Below are the calculated density and mean nearest-neighbour distance of 6 crystals that contain aluminium. All values were obtained with EAM in LAMMPS 22 Jul 2025.

| crystal | density (g/cm³) | mean nearest-neighbour distance (Å) |
|---|---|---|
| AlCu (P-1) | 5.59 | 2.45 |
| Al7Pt3 (Im-3m) | 7.65 | 2.54 |
| AlNiCuPt (F-43m) | 11.28 | 2.54 |
| AlCuAgPt (F-43m) | 11.07 | 2.68 |
| AlAu (CsCl type) | 10.59 | 2.84 |
| TiAl (P-6m2) | 3.62 | 2.88 |

The density and the mean nearest-neighbour distance show no clear relation in this table. The mean nearest-neighbour distance ranges from 2.45 Å for AlCu to 2.88 Å for TiAl.